**Calculated effective electron mass and band gap for crystals that contain magnesium**

Below are 9 crystals that contain magnesium. Their effective electron mass and band gap come from PBEsol calculations carried out in GPAW. Only the mean atomic mass is taken from the formula. The other values are calculated.

| crystal | mean atomic mass (u) | electron mass (mₑ) | band gap (eV) |
|---|---|---|---|
| MgZnCd2S4 (I-4) | 55.3 | 0.17 | 1.737 |
| Mg4Ta2Se9 (P-3c1) | 78.0 | 0.25 | 0.433 |
| YMgNO (P4/mmm) | 35.8 | 0.24 | 0.983 |
| MgZn3Si4O12 (C2) | 26.2 | 0.42 | 3.713 |
| Ca2MgP2O8 (R-3m) | 22.6 | 0.46 | 4.860 |
| LiMgF3 (Cmcm) | 17.6 | 0.74 | 7.086 |
| Li2MgSnS4 (Pc) | 35.6 | 0.41 | 2.475 |
| Sr2MgB2Se6 (C2/m) | 63.2 | 0.58 | 0.977 |
| MgTaNbO6 (P4_2nm) | 43.8 | 1.66 | 2.497 |

Of all entries, LiMgF3 has the largest band gap (7.086 eV) and Mg4Ta2Se9 has the smallest (0.433 eV). A larger band gap tends to go with a lower mean atomic mass in this table. The tendency does not hold for MgZnCd2S4 and YMgNO. Although MgZnCd2S4 has the larger band gap, 1.737 eV compared with 0.983 eV, its mean atomic mass of 55.3 u is higher than the 35.8 u of YMgNO.